Computed ionisation energy, band gap and electron affinity of some films that contain oxygen

Using the unnamed code, the ionisation energy, band gap and electron affinity of 8 films that contain oxygen were calculated with r2SCANh. The results are set out in the table below. The crystal structures had been relaxed beforehand with another method, PBEsol.

| crystal | crystal structure | film | ionisation energy (eV) | band gap (eV) | electron affinity (eV) |
|---|---|---|---|---|---|
| Mg3ZnO4(110) | P4/mmm | 10.6 Å | 5.49 | 3.92 | 1.6 |
| La3YO6(11-20) | P3m1 | 3.8 Å | 4.80 | 3.90 | 0.9 |
| VTlO3(010) | Pbcm | 16.4 Å | 7.68 | 3.67 | 4.0 |
| HfCdO3(11-20) | R3c | 5.5 Å | 6.67 | 3.38 | 3.3 |
| GaInO3(100) | C2/m | 19.1 Å | 7.52 | 3.25 | 4.3 |
| HfSiO4(010) | Cmmm | 13.0 Å | 8.14 | 3.00 | 5.1 |
| Cs2CuAuO2(010) | C2/m | 5.8 Å | 2.39 | 1.79 | 0.6 |
| InCuO2(11-20) | R-3m | 6.6 Å | 5.09 | 1.27 | 3.8 |

The electron affinity and the band gap of these crystals do not appear to be related in any clear way. The largest band gap in the table belongs to Mg3ZnO4(110), at 3.92 eV, and the smallest to InCuO2(11-20), at 1.27 eV.